# Crystals that contain copper: calculated density and elastic constant C44

For this part of the work we calculated the density and elastic constant C44 of 8 crystals that contain copper, using MACE-MPA-0 as implemented in MACE, and the results are collected in the table below.

\begin{tabular}{lrrr}
\hline
crystal & structure & density (g/cm³) & C44 (GPa) \\
\hline
Ti2CoCu & P4/mmm & 6.535 & 29.25 \\
NbCo2Cu & P4/mmm & 8.770 & 99.51 \\
Cu2BiCl & R3m & 6.942 & 10.64 \\
CaCu2SnSe4 & I-42m & 4.724 & 9.26 \\
CuAgPdSn & F-43m & 9.792 & 44.56 \\
CdCuAgSiS4 & I-4 & 4.314 & 25.32 \\
Co2CuAg & P4mm & 9.138 & 69.95 \\
Co3CuAg2 & P3m1 & 9.215 & 33.44 \\
\hline
\end{tabular}

As the elastic constant C44 becomes higher, the density generally becomes higher as well, though a few crystals may depart from this pattern. Against this trend, NbCo2Cu combines a higher elastic constant C44 than CuAgPdSn (99.51 GPa versus 44.56 GPa) with a density that is lower (8.770 g/cm³ versus 9.792 g/cm³). Among these crystals, CuAgPdSn has the highest density, at 9.792 g/cm³, while CdCuAgSiS4 has the lowest, at 4.314 g/cm³.